The table below lists the lattice parameter a and elastic constant C12 of 7 crystals of space group P-43m that contain antimony, all calculated with PBEsol in Quantum ESPRESSO 7.5.

```json
[
  {"crystal": "Ga4SbP3", "a (Å)": 5.605, "C12 (GPa)": 53},
  {"crystal": "B4SbP3", "a (Å)": 4.696, "C12 (GPa)": 77},
  {"crystal": "Ga3InSb4", "a (Å)": 6.210, "C12 (GPa)": 36},
  {"crystal": "In4SbP3", "a (Å)": 6.035, "C12 (GPa)": 47},
  {"crystal": "Al4Sb3As", "a (Å)": 6.036, "C12 (GPa)": 43},
  {"crystal": "Al4SbP3", "a (Å)": 5.636, "C12 (GPa)": 57},
  {"crystal": "GaIn3Sb4", "a (Å)": 6.413, "C12 (GPa)": 35}
]
```

Looking at elastic constant C12 alone, B4SbP3 leads with 77 GPa, and GaIn3Sb4 trails with 35 GPa. By and large, the larger the lattice parameter a, the lower the elastic constant C12. Al4SbP3 and Ga4SbP3 go against this tendency. Al4SbP3 has the larger lattice parameter a (5.636 Å against 5.605 Å), yet its elastic constant C12 is higher than that of Ga4SbP3: 57 GPa compared with 53 GPa.